### Table of density, volume per atom and band gap for crystals of space group P1 that contain phosphorus

The table lists the density, volume per atom and band gap of 9 crystals of space group P1 that contain phosphorus, calculated with PBEsol in Quantum ESPRESSO 7.5. The mean atomic mass is simply worked out from the formula, not obtained from the calculations.

| crystal | density (g/cm³) | volume per atom (Å³) | mean atomic mass (u) | band gap (eV) |
|---|---|---|---|---|
| GaInP2N4O2 | 4.45 | 12.48 | 33.5 | 3.05 |
| BPSO3 | 2.63 | 12.84 | 20.3 | 4.75 |
| SiP2C | 2.76 | 15.34 | 25.5 | 0.00 |
| BPS3O | 2.54 | 16.79 | 25.7 | 2.51 |
| PtSi3P2 | 5.59 | 16.90 | 56.9 | 0.44 |
| In8SbAs4PN2 | 5.86 | 24.77 | 87.4 | 0.00 |
| PtPb3P2 | 9.76 | 24.91 | 146.4 | 0.00 |
| AlIn4SbAs3P | 5.22 | 27.46 | 86.4 | 0.17 |
| Hg2GeSnSb3P | 6.83 | 30.07 | 123.6 | 0.00 |

With 9.76 g/cm³, the density of PtPb3P2 is the highest in the table. The density of BPS3O, 2.54 g/cm³, is the lowest. As a tendency, a higher density goes with a higher mean atomic mass. A few crystals may depart from it.

Not every pair follows the tendency. BPSO3 has the higher density (2.63 g/cm³, compared with 2.54 g/cm³ for BPS3O), yet its mean atomic mass is lower (20.3 u, compared with 25.7 u). Density is mean atomic mass over volume per atom. The mean atomic mass of BPS3O is higher than that of BPSO3, but its volume per atom of 16.79 Å³, against 12.84 Å³, is large enough to make BPS3O the less dense crystal. The 3 crystals that contain oxygen have a mean density of 3.21 g/cm³. For the others, the mean is 6.00 g/cm³.